## Calculated volume per atom, formation energy and density of crystals that contain rhenium

Here are the calculated volume per atom, formation energy and density of 11 crystals that contain rhenium. Method: PBEsol, run in VASP 6.6.1. The column with mean atomic mass needs no calculation. The formula fixes it.

```
crystal	volume per atom (Å³)	mean atomic mass (u)	formation energy (eV/atom)	density (g/cm³)
ReTeS (F-43m)	21.0	115.3	-0.42	9.104
Ga3Re (P4_2/mnm)	18.2	98.8	-0.08	9.017
TaReAs3 (Cm)	17.3	118.4	-0.25	11.360
HfTaZnRe (F-43m)	16.5	152.8	-0.16	15.345
ZrHfV2Re2 (Imm2)	16.4	124.0	-0.39	12.585
RePbO3 (P6_3mc)	15.8	88.3	-1.14	9.284
TiNbRe2 (C2/m)	15.3	128.3	-0.27	13.942
ReWMoO9 (P3m1)	13.6	50.8	-1.95	6.212
CrRe2MoO12 (I4/mmm)	13.0	44.5	-1.68	5.703
CuAuRe2O8 (I-4)	12.9	63.4	-1.03	8.177
Na5ReO6 (C2/m)	12.0	33.1	-1.76	4.577
```

A higher formation energy tends to go with a larger volume per atom. Not all crystals follow this. HfTaZnRe has a higher formation energy than ReTeS, −0.16 eV/atom against −0.42 eV/atom. Its volume per atom, 16.5 Å³, is still smaller than the 21.0 Å³ of ReTeS. Of all crystals here, ReTeS has the largest volume per atom (21.0 Å³) and Na5ReO6 the smallest volume per atom (12.0 Å³).